This table gives formation energy, mean nearest-neighbour distance, minimum optical phonon frequency and maximum zone-centre phonon frequency without LO shift for 10 crystals of space group I4mm. Calculations done in VASP at the PBEsol level.

```
crystal,formation energy (eV/atom),mean nearest-neighbour distance (Å),min. optical phonon at Γ (cm⁻¹),"max. phonon at Γ, no LO shift (cm⁻¹)"
ZrHfN2O,-2.29,2.0179,167,785
YScAlN3,-1.55,2.0625,-199,751
Ti2NbCN2,-1.43,2.1012,187,669
RbScTiO4,-2.74,2.1072,-244,882
BaTiPbO4,-2.54,2.1532,-105,521
LaIrSi3,-0.92,2.5256,115,386
SrPtSi3,-0.73,2.5777,121,371
LaGa3Rh,-0.71,2.5989,68,241
InCuAg,0.03,2.7287,113,164
HfTiAg,-0.09,2.8463,111,248
```

Formation energy and maximum zone-centre phonon frequency without LO shift tend to move in opposite directions here. There are exceptions. Not all pairs follow. For YScAlN3, formation energy is -1.55 eV/atom and maximum zone-centre phonon frequency without LO shift is 751 cm⁻¹. For BaTiPbO4, formation energy is -2.54 eV/atom and maximum zone-centre phonon frequency without LO shift is 521 cm⁻¹. So the higher formation energy comes with the higher maximum zone-centre phonon frequency without LO shift here. Reading the phonon table: negative entries mark imaginary frequencies. Where one appears, the structure is not stable in this form.